# Calculated maximum shift of a host atom and outward shift of the neighbours of fluorine vacancies in crystals that contain fluorine

The table below lists the maximum shift of a host atom and outward shift of the neighbours of 8 fluorine vacancies in crystals that contain fluorine, as calculated with PET-OMat-S in UPET 0.3.1.

| crystal | crystal structure | defect | max. shift of a host atom (Å) | mean outward shift of neighbours (Å) |
|---|---|---|---|---|
| ZrNbF6 | Fm-3m | F vacancy, cell of 31 atoms | 0.52 | -0.403 |
| BaSrF4 | P4/mmm | F vacancy, cell of 23 atoms | 0.10 | 0.006 |
| NiF2 | P4_2/mnm | F vacancy, cell of 23 atoms | 0.19 | 0.175 |
| La2SbClF2 | P4mm | F vacancy, cell of 23 atoms | 0.18 | -0.084 |
| MgMnF4 | Cmmm | F vacancy (next to 1 Mg and 2 Mn), cell of 23 atoms | 0.15 | -0.081 |
| TiCoF6 | Fm-3m | F vacancy, cell of 31 atoms | 0.19 | 0.065 |
| Mg3ZnF8 | Cmmm | F vacancy (site 3 of 3), cell of 23 atoms | 0.03 | 0.007 |
| CoNiF4 | Cmmm | F vacancy (next to 1 Co and 2 Ni), cell of 23 atoms | 0.19 | 0.170 |

Among the crystals in the table, the F vacancy in ZrNbF6 has the largest maximum shift of a host atom, at 0.52 Å, while the F vacancy in Mg3ZnF8 has the smallest, at 0.03 Å. In these data the outward shift of the neighbours shows no consistent dependence on the maximum shift of a host atom.